For 7 crystals of space group P4/nmm that contain oxygen, band gaps were calculated with r2SCAN, using the unnamed plane-wave code. The results are tabulated below. The mean atomic mass column comes from the chemical formula, not from the calculations.

<table>
<tr><th>crystal</th><th>mean atomic mass (u)</th><th>band gap (eV)</th></tr>
<tr><td>LaOF</td><td>57.97</td><td>5.0</td></tr>
<tr><td>ScOF</td><td>26.65</td><td>4.9</td></tr>
<tr><td>CaO</td><td>28.04</td><td>4.1</td></tr>
<tr><td>LaBeAsO</td><td>59.71</td><td>1.3</td></tr>
<tr><td>Bi2S2O</td><td>99.62</td><td>1.2</td></tr>
<tr><td>TlO2</td><td>78.79</td><td>0.0</td></tr>
<tr><td>LaRuAsO</td><td>82.73</td><td>0.0</td></tr>
</table>

In most pairs of crystals, the one with the higher mean atomic mass has the smaller band gap. Bi2S2O and TlO2 break the pattern. Mean atomic mass: 99.62 u for Bi2S2O, 78.79 u for TlO2. Band gap: 1.2 eV for Bi2S2O, 0.0 eV for TlO2, so the band gap of Bi2S2O is larger.